**Crystals of space group R-3m: longitudinal speed of sound and elastic constant C33**

UPET calculations with PET-MAD-S 1.6 gave the longitudinal speed of sound and elastic constant C33 of the 12 crystals of space group R-3m set out in the table.

| crystal | longitudinal speed of sound (km/s) | C33 (GPa) |
|---|---|---|
| Li4BrN | 5.6 | 78 |
| Pb5SeS4 | 3.4 | 75 |
| AlWN2 | 7.7 | 723 |
| MoSn3S8 | 4.2 | 104 |
| PtPb3S8 | 3.4 | 96 |
| Y2Al5N7 | 9.1 | 531 |
| Pb2BrN | 3.1 | 104 |
| Al2In5N7 | 6.8 | 431 |
| ZnGeN2 | 7.0 | 433 |
| NaLiCo2O4 | 7.3 | 237 |
| Ni3Sn2P2 | 4.5 | 174 |
| Zn2TeSe | 4.1 | 117 |

The longitudinal speed of sound is highest for Y2Al5N7 (9.1 km/s) and lowest for Pb2BrN (3.1 km/s). On the whole, crystals with a higher elastic constant C33 also have a higher longitudinal speed of sound. The tendency is not without exceptions. It does not hold for Zn2TeSe against Li4BrN: elastic constant C33 117 GPa against 78 GPa, but longitudinal speed of sound 4.1 km/s against 5.6 km/s, so the longitudinal speed of sound of Zn2TeSe is lower. Of the crystals listed, 3 contain aluminium. Their mean longitudinal speed of sound is 7.9 km/s, whilst the others come to 4.7 km/s.